Comparing crystals that contain silicon by density of states near the Fermi level, mean nearest-neighbour distance and Fermi velocity

In this example, CP2K and PBE were used to calculate the density of states near the Fermi level, mean nearest-neighbour distance and Fermi velocity for 8 crystals that contain silicon, and the results are collected in the table below. Unlike the other columns, the mean atomic mass comes from the formula alone, not from the calculations.

```
crystal     structure  DOS within 0.2 eV of the Fermi level (states/eV per atom)  mean atomic mass (u)  mean nearest-neighbour distance (Å)  mean Fermi velocity (×10⁵ m/s)
InSi            I-4m2                                                        0.5                    71                                2.798                           10.12
ZrNbSiN           R3m                                                        0.3                    57                                2.345                            3.81
MgCdSi          I-4m2                                                        0.5                    55                                2.840                            6.96
GaCuSi   half-Heusler                                                        0.3                    54                                2.520                            9.14
TiNbSi2          Pmm2                                                        0.6                    49                                2.607                            4.51
ZrVSiN            R3m                                                        0.6                    46                                2.239                            3.09
CoSi         P6_3/mmc                                                        0.9                    44                                2.245                            3.31
CoSi2          I4/mmm                                                        0.4                    38                                2.346                            5.69
```

One trend stands out: when the Fermi velocity is higher, the mean nearest-neighbour distance is in most cases larger too. Looking closely, InSi and MgCdSi do not fit the pattern. The Fermi velocity is 10.12 ×10⁵ m/s for InSi and 6.96 ×10⁵ m/s for MgCdSi, while the mean nearest-neighbour distance is 2.798 Å for InSi and 2.840 Å for MgCdSi, so the mean nearest-neighbour distance of InSi is smaller. The largest mean nearest-neighbour distance belongs to MgCdSi, at 2.840 Å. At the other end sits ZrVSiN, whose mean nearest-neighbour distance of 2.239 Å is the smallest in the table.